## Work function and density of states near the Fermi level of films that contain palladium

We ran PBE calculations in VASP for 10 films that contain palladium. The table shows the resulting work function and density of states near the Fermi level. The structures used here come from an earlier relaxation with PBEsol, which is another method.

\begin{tabular}{lrrrr}
\hline
crystal & crystal structure & film & work function (eV) & DOS within 0.2 eV of the Fermi level (states/eV per atom) \\
\hline
CoPdSiGe(001) & P2\_1 & 9.4 Å & 4.562 & 0.6 \\
TiPdSi2(100) & P2\_1/m & 9.7 Å & 4.513 & 0.5 \\
NbPd3(100) & I4/mmm & 7.8 Å & 4.655 & 0.9 \\
PdPtSi2(100) & Pmn2\_1 & 3.5 Å & 4.901 & 0.6 \\
NiPdGe(001) & P4/nmm & 12.4 Å & 4.345 & 0.2 \\
Pd3P(010) & – & 7 Å, Pd at the surface & 4.697 & 0.4 \\
NiPd(110) & P4/mmm & 9.4 Å & 4.961 & 1.6 \\
Pd4Se(001) & P-42\_1c & 5.6 Å & 4.872 & 0.8 \\
InPd3(100) & I4/mmm & 8.2 Å & 4.624 & 0.6 \\
AgAu3Pd(100) & – & 8 Å, Ag at the surface & 4.485 & 0.4 \\
\hline
\end{tabular}

NiPdGe(001) has the smallest work function of all entries. NiPd(110) has the largest work function. Compare the work function and density of states near the Fermi level columns. Mostly, where the work function is larger, the density of states near the Fermi level is higher too. Compare PdPtSi2(100) (work function 4.901 eV, density of states near the Fermi level 0.6 states/eV per atom) with NbPd3(100) (work function 4.655 eV, density of states near the Fermi level 0.9 states/eV per atom). PdPtSi2(100) has the larger work function, yet the lower density of states near the Fermi level.